The density of states near the Fermi level and maximum atomic spin moment shown here for 9 point defects in crystals that contain tungsten were not measured but calculated, with LDA as implemented in SIESTA 5.4.2. Structural relaxation had been carried out separately, with PBE+D3(BJ), prior to these calculations.

```
crystal     crystal structure                                      defect  DOS within 0.4 eV of the Fermi level (states/eV per atom)  max. spin moment of an atom (μB)
VWMo2S8                  Pmm2  Mo vacancy (site 2 of 2), cell of 23 atoms                                                      0.605                               0.0
VWSe2S2                  P3m1                  Sb-doped, cell of 24 atoms                                                      0.527                               0.5
VWTe2S2                 P-6m2                                    12.5% Sb                                                      0.486                               0.0
TaWS4                   P-6m2                  Fe-doped, cell of 24 atoms                                                      0.486                               1.3
VWSe4                   P-6m2           V-on-W antisite, cell of 24 atoms                                                      0.470                               0.9
Nb2W2Se3S5               P3m1                                       25% V                                                      0.443                               0.7
VW2MoS8                  Pmm2                  Nb-doped, cell of 24 atoms                                                      0.316                               0.0
VWO4                    P-6m2                   F-doped, cell of 24 atoms                                                      0.286                               0.1
VWS4                    P-6m2   S vacancy (next to 3 V), cell of 23 atoms                                                      0.246                               0.0
```

Ordering the crystals by maximum atomic spin moment did not bring their density of states near the Fermi level into any evident pattern.